## Results for films that contain carbon: surface energy, electron affinity and minimum direct gap

The table lists 11 films that contain carbon with their surface energy, electron affinity and minimum direct gap. We calculated these values with PBE, using GPAW.

```
crystal            crystal structure    film  surface energy (J/m²)  electron affinity (eV)  minimum direct gap (eV)
CO2(100)                    P4_12_12   4.1 Å                   -1.1                     3.3                    4.844
PbCO3(001)                      Pnma   4.3 Å                    0.2                     2.5                    3.360
Li2CO3(001)                     C2/c   5.8 Å                    0.3                     0.5                    5.409
Ge2SnPb3C2(11-20)               P3m1   4.1 Å                    0.4                     4.0                    0.551
NaC(110)                    I4_1/acd  12.0 Å                    0.4                     1.7                    3.231
Si3GeC2(100)                      C2  10.2 Å                    0.8                     4.6                    0.214
Al2CS(11-20)                     R3m   8.7 Å                    1.2                     4.0                    0.844
ZrSiC2(11-20)                    R3m   6.6 Å                    1.3                     2.9                    0.850
HfSiC2(11-20)                    R3m   8.3 Å                    1.4                     3.0                    0.835
SiSnC2(11-20)                    R3m   5.0 Å                    1.7                     4.6                    0.195
TaGaC2(11-20)                    R3m   3.4 Å                    1.8                     3.4                    0.826
```

Among these crystals, the surface energy is highest for TaGaC2(11-20) (1.8 J/m²). It is lowest for CO2(100) (-1.1 J/m²). We observe an inverse trend between the surface energy and the minimum direct gap. Exceptions may occur. The trend does not hold for ZrSiC2(11-20) and Ge2SnPb3C2(11-20). ZrSiC2(11-20) has a surface energy of 1.3 J/m², which is higher than the 0.4 J/m² of Ge2SnPb3C2(11-20). Its minimum direct gap of 0.850 eV is still larger than the 0.551 eV of Ge2SnPb3C2(11-20). The comparison of HfSiC2(11-20) with Si3GeC2(100) gives another counterexample. For HfSiC2(11-20), the surface energy is 1.4 J/m², and for Si3GeC2(100), it is 0.8 J/m². Despite the higher surface energy, HfSiC2(11-20) has a minimum direct gap of 0.835 eV, which is larger than the 0.214 eV of Si3GeC2(100). Averaged over the 3 crystals that contain oxygen, the surface energy is -0.2 J/m². The other crystals give a mean of 1.1 J/m².